**Calculated values of distance to the site's neighbours, substitution energy and maximum gap near the Fermi level across tin-doped crystals**

Using VASP at the PBEsol level, we calculated the distance to the site's neighbours, substitution energy and maximum gap near the Fermi level of 13 tin-doped crystals. The results are tabulated below.

| crystal | crystal structure | defect | mean distance to neighbours (Å) | substitution energy (eV) | max. gap near the Fermi level (eV) |
|---|---|---|---|---|---|
| GeSb2Te3Se | – | Sn-doped, sheet, cell of 28 atoms | 3.06 | −0.157 | 0.5 |
| CaLiSb | P4/nmm | Sn-doped, +1% biaxial strain in the (001) plane, cell of 24 atoms | 3.06 | 1.330 | 0.5 |
| Bi2Sb2Te5Se | – | Sn-doped, sheet, cell of 20 atoms | 3.04 | −0.017 | 0.5 |
| Ga4In2AsP5 | Cm | Sn-doped, cell of 24 atoms | 2.54 | 0.894 | 0.6 |
| Si4Ge | R3m | Sn-doped, cell of 30 atoms | 2.53 | 0.529 | 0.4 |
| ScInN2 | Pmm2 | Sn-doped, cell of 24 atoms | 2.25 | 0.838 | 1.1 |
| Sc4AlN5 | I4/m | Sn-doped, cell of 30 atoms | 2.21 | 4.855 | 0.5 |
| ScAlO3 | R3c | Sn-doped, cell of 40 atoms | 2.16 | 6.402 | 3.3 |
| AlGaIn2O6 | P-6m2 | Sn-doped, cell of 30 atoms | 2.12 | 0.961 | 1.5 |
| AlGa2N3 | I-4m2 | Sn-doped, cell of 30 atoms | 2.10 | 4.728 | 1.9 |
| Ba2ZrHfO6 | P4/mmm | Sn-doped, cell of 40 atoms | 2.08 | 5.636 | 3.3 |
| AgSbO3 | Fd-3m | Sn-doped, cell of 40 atoms | 2.05 | 0.717 | 0.3 |
| BN | zinc blende | Sn-doped, cell of 54 atoms | 1.89 | 12.716 | 4.0 |

The highest substitution energy in the table belongs to Sn-doped BN, at 12.716 eV, and the lowest to Sn-doped GeSb2Te3Se, at −0.157 eV. There is a broad tendency for a higher substitution energy to go with a larger maximum gap near the Fermi level.

For Sn-doped Sc4AlN5 and Sn-doped ScInN2 the pattern is reversed: Sn-doped Sc4AlN5 has the higher substitution energy (4.855 eV vs 0.838 eV) but the smaller maximum gap near the Fermi level (0.5 eV vs 1.1 eV). For the 4 entries that contain nitrogen, the mean substitution energy comes to 5.784 eV. For all other entries it is 1.811 eV. Only neutral defects are considered, and atoms added or removed are exchanged with the pure elements.